Debye temperature, maximum zone-centre phonon frequency without LO shift, Young's modulus and lattice parameter a across crystals of the CsCl type

The table lists Debye temperature, maximum zone-centre phonon frequency without LO shift, Young's modulus and lattice parameter a for 11 crystals of the CsCl type. We compute every value with optB88-vdW, running CP2K.

```
crystal  elastic Debye temperature (K)  max. phonon at Γ, no LO shift (cm⁻¹)  Young's modulus (GPa)   a (Å)
LaAg                            152.89                                 97.55                   38.4  3.8396
YCd                             230.33                                118.07                   70.5  3.7458
YAg                             239.76                                118.07                   77.3  3.6340
YZn                             280.74                                136.81                   82.8  3.5697
ScAg                            274.09                                152.55                   83.6  3.4327
ZrZn                            298.38                                166.91                  104.4  3.3461
HfZn                            255.39                                157.18                  120.0  3.3033
RuSi                            472.12                                196.31                  243.5  2.9511
AlRu                            504.28                                298.59                  263.8  3.0044
TiRu                            481.58                                212.62                  275.0  3.0769
WMo                             398.45                                172.26                  344.2  3.1695
```

Of all these crystals, LaAg shows the lowest Young's modulus at 38.4 GPa, while WMo reaches 344.2 GPa, the highest Young's modulus here. If we compare any two crystals, the one with the higher maximum zone-centre phonon frequency without LO shift most often has the higher Young's modulus as well. Compare AlRu with WMo. With 298.59 cm⁻¹ against 172.26 cm⁻¹, AlRu has the higher maximum zone-centre phonon frequency without LO shift, yet its Young's modulus of 263.8 GPa comes out lower than the 344.2 GPa we find for WMo.